Crystals that contain indium: elastic constant C13 and elastic constant C44

The table lists the elastic constant C13 and elastic constant C44 of 8 crystals that contain indium, all calculated with PBEsol in the unnamed code.

| crystal | structure | C13 (GPa) | C44 (GPa) |
|---|---|---|---|
| ScInN2 | P4/mmm | 128 | 129.9 |
| YSc2InN4 | I4/mmm | 121 | 126.2 |
| InAuPdSn | P3m1 | 86 | 45.8 |
| AlGa2In2P5 | I-4m2 | 59 | 53.0 |
| Al5InP6 | P31m | 45 | 34.0 |
| InTlS2 | P6_3/mmc | 36 | 25.1 |
| Al3Ga2InSb6 | P3m1 | 25 | 21.6 |
| SrMg2InSn | I4mm | 23 | 31.4 |

Sorting the table by elastic constant C44 shows the elastic constant C13 increasing for the most part. The tendency fails for AlGa2In2P5 relative to InAuPdSn: the elastic constant C44 is higher for AlGa2In2P5 (53.0 GPa, as against 45.8 GPa), whereas the elastic constant C13 is lower (59 GPa, as against 86 GPa). Dividing the table by whether the crystals contain aluminium gives a mean elastic constant C13 of 43 GPa for the 3 that do and 79 GPa for those that do not. The elastic constant C13 ranges from 23 GPa for SrMg2InSn to 128 GPa for ScInN2.